**Table of density of states near the Fermi level and outward shift of the neighbours for titanium vacancies**

The table lists the density of states near the Fermi level and outward shift of the neighbours of 11 titanium vacancies, calculated with r2SCAN in VASP 6.6.1.

| crystal | crystal structure | defect | DOS within 0.4 eV of the Fermi level (states/eV per atom) | mean outward shift of neighbours (Å) |
|---|---|---|---|---|
| HfTiC2 | P4/mmm | Ti vacancy, cell of 31 atoms | 0.251 | 0.14 |
| HfTi5N6 | P2/m | Ti vacancy (site 3 of 3), cell of 23 atoms | 0.354 | 0.09 |
| Ti2GeC | P6_3/mmc | Ti vacancy, cell of 31 atoms | 0.350 | 0.09 |
| TiTa3Al2C2 | P3m1 | Ti vacancy, cell of 31 atoms | 0.302 | 0.07 |
| TiTaRe2 | Heusler | Ti vacancy, cell of 31 atoms | 0.678 | 0.00 |
| Ti4As3 | I-43d | Ti vacancy, cell of 27 atoms | 0.715 | -0.02 |
| TiRh3 | Cu3Au type | Ti vacancy, cell of 31 atoms | 0.914 | -0.02 |
| Ti2Cd | I4/mmm | Ti vacancy, cell of 26 atoms | 0.797 | -0.03 |
| TiAl3 | Cmmm | Ti vacancy, cell of 35 atoms | 0.476 | -0.03 |
| Ti5Te4 | I4/m | Ti vacancy (12-fold site), cell of 26 atoms | 0.838 | -0.05 |
| Ti3MoSi4 | Pm | Ti vacancy (site 1 of 3), cell of 31 atoms | 0.497 | -0.12 |

The Ti vacancy in HfTiC2 has the largest outward shift of the neighbours in the table (0.14 Å), and the Ti vacancy in Ti3MoSi4 has the smallest (-0.12 Å). The outward shift of the neighbours tends to be smaller where the density of states near the Fermi level is higher. The Ti vacancy in TiRh3 runs against this: its density of states near the Fermi level is higher than that of the Ti vacancy in Ti3MoSi4 (0.914 states/eV per atom against 0.497 states/eV per atom), but its outward shift of the neighbours is larger (-0.02 Å against -0.12 Å). The 3 crystals that contain carbon have a mean outward shift of the neighbours of 0.10 Å, the others one of -0.02 Å.